# Net spin moments per atom of crystals of space group P-3m1 that contain oxygen

This table lists the net spin moments per atom of 10 crystals of space group P-3m1 that contain oxygen, which I calculated with PBE in CP2K. All structures come from an earlier relaxation with PBEsol, and I used them as they were. The mean atomic mass is not a result of the calculations. It follows directly from each formula.

<table>
<tr><th>crystal</th><th>net moment per atom (μB)</th><th>mean atomic mass (u)</th></tr>
<tr><td>Sr2MnPbO6</td><td>0.30</td><td>53</td></tr>
<tr><td>Sr2MnSnO6</td><td>0.30</td><td>44</td></tr>
<tr><td>Hf2VO6</td><td>0.11</td><td>56</td></tr>
<tr><td>Li2MnO2</td><td>1.00</td><td>20</td></tr>
<tr><td>Ba3RuSn2O9</td><td>0.13</td><td>60</td></tr>
<tr><td>BaMoP2O8</td><td>0.17</td><td>35</td></tr>
<tr><td>ScMn2InO6</td><td>0.78</td><td>37</td></tr>
<tr><td>Sr2MnSiO6</td><td>0.30</td><td>35</td></tr>
<tr><td>Ba3Ru2SnO9</td><td>0.00</td><td>58</td></tr>
<tr><td>Sr2MnGeO6</td><td>0.30</td><td>40</td></tr>
</table>

I find the largest net spin moment per atom for Li2MnO2 (1.00 μB) and the smallest net spin moment per atom for Ba3Ru2SnO9 (0.00 μB). The mean atomic mass and the net spin moment per atom tend to run against each other: where the mean atomic mass is higher, the net spin moment per atom is mostly smaller.

Against this tendency, the net spin moment per atom of Sr2MnPbO6 (0.30 μB) is larger than that of BaMoP2O8 (0.17 μB), although Sr2MnPbO6 has a higher mean atomic mass (53 u against 35 u). Averaged over the 6 crystals that contain manganese, the net spin moment per atom is 0.50 μB. For the rest it is 0.10 μB.

I should point out that these calculations say nothing about whether every crystal listed can actually be made. Some are known only on paper.